### Films with (11-20) faces that contain phosphorus, calculated minimum direct gap, surface energy and electron affinity

The minimum direct gap, surface energy and electron affinity of 10 films with (11-20) faces that contain phosphorus in this table come from PBE calculations in CP2K.

\begin{tabular}{lrrrrr}
\hline
crystal & crystal structure & film & minimum direct gap (eV) & surface energy (J/m²) & electron affinity (eV) \\
\hline
In2SbP(11-20) & P3m1 & 17.8 Å & 0.25 & 0.27 & 4.4 \\
GaIn2As2P(11-20) & P3m1 & 4.2 Å & 1.78 & 0.39 & 3.7 \\
In5As4P(11-20) & R3m & 8.7 Å & 0.86 & 0.45 & 4.1 \\
Al4GaAs4P(11-20) & R3m & 4.0 Å & 2.10 & 0.57 & 3.8 \\
Ga5As4P(11-20) & R3m & 6.0 Å & 0.66 & 0.63 & 4.6 \\
AlGa2In2P5(11-20) & R3m & 8.0 Å & 1.62 & 0.64 & 4.0 \\
Mg2PCl(11-20) & P3m1 & 5.9 Å & 1.04 & 0.71 & 4.2 \\
Ga5AsP4(11-20) & R3m & 5.9 Å & 0.65 & 0.75 & 4.8 \\
GaP(11-20) & R-3m & 7.8 Å & 1.08 & 0.77 & 4.2 \\
Al4AsP3(11-20) & R3m & 9.8 Å & 1.17 & 0.87 & 4.8 \\
\hline
\end{tabular}

Al4GaAs4P(11-20) has the largest minimum direct gap in the table, 2.10 eV, and In2SbP(11-20) the smallest, 0.25 eV. Where the electron affinity is larger, the minimum direct gap is usually smaller. The trend fails for Al4AsP3(11-20) against In5As4P(11-20). Electron affinity: 4.8 eV and 4.1 eV. Minimum direct gap: 1.17 eV and 0.86 eV. So Al4AsP3(11-20) has the larger electron affinity, yet its minimum direct gap is larger. The 3 crystals that contain aluminium have a mean minimum direct gap of 1.63 eV, the others one of 0.90 eV.